**Calculated density, Young's modulus and formation energy for crystals that contain gallium**

The table gives density, Young's modulus and formation energy of 9 crystals that contain gallium. These are calculated values, obtained with SevenNet-l3i5 in SevenNet.

```
crystal        structure  density (g/cm³)  Young's modulus (GPa)  formation energy (eV/atom)
ScZn2GaIn2O8          Pm             5.68                  141.3                       −1.91
AlGaCu2O4           Imm2             5.55                  165.4                       −1.70
AlGa6Sb7              R3             5.21                   42.5                       −0.14
YSc4GaN6            P2/m             4.94                  283.9                       −1.54
Al2Ga2InSb5           C2             4.89                   43.7                       −0.14
Sc2GaInO6          P-3m1             4.87                  116.1                       −2.45
Y2Sc6AlGaN10          P1             4.79                  267.9                       −1.56
Al2Ga2InSbAs4         Cm             4.63                   68.4                       −0.32
AlGa6As4P3           R3m             4.43                   85.1                       −0.39
```

Crystals with a higher Young's modulus mostly have a lower formation energy. YSc4GaN6 and Sc2GaInO6 go against this. YSc4GaN6 has the higher Young's modulus (283.9 GPa against 116.1 GPa), yet its formation energy is higher: −1.54 eV/atom against −2.45 eV/atom. The 3 crystals that contain antimony have a mean Young's modulus of 51.5 GPa. The others average 176.6 GPa. The Young's modulus ranges from 42.5 GPa for AlGa6Sb7 to 283.9 GPa for YSc4GaN6.